Crystals of two elements compared by degree of spin polarisation near the Fermi level and net spin moment per atom

Tabulated are calculated degree of spin polarisation near the Fermi level and net spin moment per atom (WC, FLEUR) for 16 crystals of two elements. Geometries come from an earlier relaxation with PBE.

```
crystal,structure,degree of spin polarisation (%),net moment per atom (μB)
ErS,rock salt,97.50,1.102
Co3Rh,Cmmm,54.88,1.414
Co3Ru,Cmmm,25.13,1.127
AlFe3,Fm-3m,46.81,1.488
MnS,rock salt,8.92,2.210
CoRu,CsCl type,48.66,0.826
Ni3Pd5,Cmm2,75.20,0.509
PrP,rock salt,97.97,0.973
Co2Cu,I4/mmm,66.60,1.050
Co5Cu3,Pmm2,62.76,1.006
HfV,CsCl type,26.70,1.119
CoCu3,Fm-3m,76.23,0.360
GdCo5,P6/mmm,77.44,2.339
Fe3Pt2,P4/mmm,36.53,1.835
Co2Te3,R-3,25.27,0.122
Ni4N,Pm-3m,51.11,0.302
```

Net spin moment per atom and degree of spin polarisation near the Fermi level show no clear relation in this table. The net spin moment per atom is largest for GdCo5, at 2.339 μB, and smallest for Co2Te3, at 0.122 μB.